This table holds calculated maximum zone-centre phonon frequency without LO shift, estimated Vickers hardness and elastic constant C11 for 9 crystals of space group R3m. The method is PET-OMat-S, the program UPET.

```
crystal,"max. phonon at Γ, no LO shift (cm⁻¹)",estimated Vickers hardness (GPa),C11 (GPa)
In5Sb4As,194,2.6,67.55
In7As3P4,306,4.4,97.58
Ga6BSb4As3,574,5.1,99.94
Si4Ge7Sn3,374,5.4,106.86
Ga4SbAsP2,346,5.5,110.17
Al4SbAs2P,410,5.4,114.34
Al4GaAs5,375,6.0,125.47
Al4InAs2P3,450,6.0,130.27
Al2Ga3As2P3,435,6.7,137.19
```

Of all entries, Al2Ga3As2P3 has the highest elastic constant C11 (137.19 GPa) and In5Sb4As the lowest (67.55 GPa). As a rule, where the elastic constant C11 is higher, the estimated Vickers hardness is higher too. Al4SbAs2P and Ga4SbAsP2 run against this: Al4SbAs2P has the higher elastic constant C11 (114.34 GPa against 110.17 GPa), yet its estimated Vickers hardness is lower (5.4 GPa against 5.5 GPa). Averaged over the 4 crystals that contain aluminium, the elastic constant C11 is 126.82 GPa, against 96.42 GPa for the others.